Crystals of space group C2/c, density, formation energy and volume per atom

The table lists density, formation energy and volume per atom for 12 crystals of space group C2/c, calculated with LDA in GPAW 26.7.0. Mean atomic mass is fixed by the formula and is not a calculated quantity.

| crystal | mean atomic mass (u) | density (g/cm³) | formation energy (eV/atom) | volume per atom (Å³) |
|---|---|---|---|---|
| Li3HF2 | 10 | 2.13 | -2.245 | 7.8 |
| CaC2 | 21 | 2.37 | 0.093 | 15.0 |
| Ni4B3 | 38 | 7.87 | -0.341 | 8.1 |
| Co4B3 | 38 | 8.09 | -0.367 | 7.9 |
| TiSiGe | 50 | 5.74 | -0.577 | 14.3 |
| NiAs2 | 70 | 6.95 | -0.170 | 16.6 |
| K2Sn2Se5 | 79 | 4.69 | -0.722 | 28.0 |
| AgSe | 93 | 7.73 | -0.017 | 20.1 |
| Ta3WC4 | 97 | 15.25 | -0.490 | 10.5 |
| K2Pb2Se5 | 99 | 6.06 | -0.621 | 27.0 |
| RhRu2 | 102 | 12.90 | -0.001 | 13.1 |
| Pt4B3 | 116 | 16.75 | -0.067 | 11.5 |

Crystals with a higher mean atomic mass mostly have a higher density as well. K2Pb2Se5 and Co4B3 depart from this. The mean atomic mass of K2Pb2Se5 is higher (99 u against 38 u), but its density is lower (6.06 g/cm³ against 8.09 g/cm³). Larger volume per atom makes K2Pb2Se5 less dense than Co4B3: 27.0 Å³ against 7.9 Å³. This outweighs the heavier atoms of K2Pb2Se5, since density is mean atomic mass over volume per atom. A further exception is K2Sn2Se5. Its mean atomic mass of 79 u is higher than that of Ni4B3 (38 u), but its density of 4.69 g/cm³ is lower than the 7.87 g/cm³ of Ni4B3. The density of K2Sn2Se5 is below that of Ni4B3 while its mean atomic mass is higher. Density is mean atomic mass divided by volume per atom, and the atoms of K2Sn2Se5 take up more room (28.0 Å³ against 8.1 Å³). Density ranges from 2.13 g/cm³ for Li3HF2 to 16.75 g/cm³ for Pt4B3.